**Computed Debye temperature and maximum zone-centre phonon frequency without LO shift of crystals of space group P4/mmm**

For 13 crystals of space group P4/mmm we computed the Debye temperature and maximum zone-centre phonon frequency without LO shift at the SevenNet-0 level in SevenNet 0.13.0. The results are given in the following table.

```
crystal    elastic Debye temperature (K)  max. phonon at Γ, no LO shift (cm⁻¹)
GePb3S4                              223                                   255
NbCo2Ru                              340                                   199
FeNi6Pt                              342                                   255
TaAl                                 243                                   331
LaLuGa2O6                            361                                   754
LaAl2BiO6                            564                                   680
K2NbBiO6                             512                                   616
Pb2SeS                               181                                    69
AlCo2Mo                              323                                   325
CoCu6Ag                              283                                   224
Mn5Ni4Pt                             253                                   233
ZrVN2                                503                                   462
Fe3CoNi2                             367                                   273
```

On the whole, the Debye temperature goes up with the maximum zone-centre phonon frequency without LO shift: where the maximum zone-centre phonon frequency without LO shift is higher, the Debye temperature is mostly higher too. For TaAl against NbCo2Ru it works the other way: the higher maximum zone-centre phonon frequency without LO shift belongs to TaAl (331 cm⁻¹ against 199 cm⁻¹), but the Debye temperature of TaAl is lower (243 K against 340 K). The mean Debye temperature is 479 K for the group of 3 crystals that contain oxygen, against 306 K outside that group.